## Calculated density of states near the Fermi level and work function of films with (100) faces that contain tin

The table covers 10 films with (100) faces that contain tin. Its columns give the density of states near the Fermi level and work function. Every value comes from a calculation with PBE in SIESTA 5.4.2. Relaxation of the structures was done first, with PBEsol.

| crystal | crystal structure | film | DOS within 0.2 eV of the Fermi level (states/eV per atom) | work function (eV) |
|---|---|---|---|---|
| Cu3Sn(100) | Pmmn | 8.5 Å | 0.31 | 4.477 |
| Ta2AlGa4Sn(100) | – | 8 Å, Sn at the surface | 0.36 | 4.108 |
| SrSnP(100) | – | 9 Å, Sn at the surface | 0.34 | 2.888 |
| CuAg2Sn(100) | Pmn2_1 | 4.6 Å | 0.49 | 4.317 |
| PdPtSn8(100) | C222 | 9.6 Å | 0.42 | 4.102 |
| Ag3Sn(100) | Pmmn | 7.2 Å | 0.29 | 4.296 |
| CoNiAg4Sn2(100) | – | 9 Å, Co at the surface | 0.76 | 4.385 |
| Cu2AgSn(100) | Pmn2_1 | 4.4 Å | 0.42 | 4.468 |
| MnCu2Sn(100) | Ama2 | 6.4 Å | 0.73 | 4.237 |
| NiCu2Sn(100) | Pmn2_1 | 8.5 Å | 0.48 | 4.488 |

Here the work function does not follow the density of states near the Fermi level in any clear pattern. The work function ranges from 2.888 eV for SrSnP(100) to 4.488 eV for NiCu2Sn(100).